## Tantalum-doped crystals compared by change in volume per atom, maximum gap near the Fermi level and distance to the site's neighbours

What follows is a table of 13 tantalum-doped crystals. For each, the change in volume per atom, maximum gap near the Fermi level and distance to the site's neighbours come from calculations with PBEsol, carried out in Quantum ESPRESSO 7.5.

```
crystal    crystal structure                                                             defect  change in volume (%)  max. gap near the Fermi level (eV)  mean distance to neighbours (Å)
ZrHf2TiO8              P-42m                                         Ta-doped, cell of 24 atoms                 −0.65                               3.383                             2.15
TiSi2C3                 P3m1                                         Ta-doped, cell of 48 atoms                  0.49                               1.039                             2.02
HfWO5                     Cc                                         Ta-doped, cell of 28 atoms                  0.22                               2.384                             2.01
HfO2                P4_2/nmc  Ta-doped, −2% biaxial strain in the (001) plane, cell of 24 atoms                 −0.49                               3.922                             2.01
Zr3HfO8                I-42m                                         Ta-doped, cell of 24 atoms                 −0.54                               3.917                             2.00
LiNbO3                   R3c                                         Ta-doped, cell of 40 atoms                 −0.01                               3.515                             1.99
Li2ZrMoO6                 R3                                         Ta-doped, cell of 40 atoms                  0.49                               3.105                             1.99
ZrO2                P4_2/nmc                                         Ta-doped, cell of 24 atoms                 −0.73                               3.862                             1.99
Sr2HfTiO6               I4/m                                         Ta-doped, cell of 40 atoms                 −0.41                               2.808                             1.99
SrTiO3      cubic perovskite                                         Ta-doped, cell of 35 atoms                  1.62                               2.080                             1.97
WMoO6                   P4mm                                         Ta-doped, cell of 32 atoms                  0.87                               0.511                             1.94
WO3                   P4/nmm  Ta-doped, −1% biaxial strain in the (001) plane, cell of 32 atoms                  0.25                               0.894                             1.92
Hf3TiO8                P-43m                                         Ta-doped, cell of 48 atoms                  0.42                               3.558                             1.90
```

The maximum gap near the Fermi level ranges from 0.511 eV for Ta-doped WMoO6 up to 3.922 eV for Ta-doped HfO2. The change in volume per atom and the maximum gap near the Fermi level are broadly linked in an inverse way, in that crystals with a larger change in volume per atom mostly show a smaller maximum gap near the Fermi level. Compare Ta-doped Hf3TiO8 and Ta-doped Sr2HfTiO6: the change in volume per atom is larger for Ta-doped Hf3TiO8 (0.42 %, against −0.41 %), while the maximum gap near the Fermi level is larger (3.558 eV, against 2.808 eV).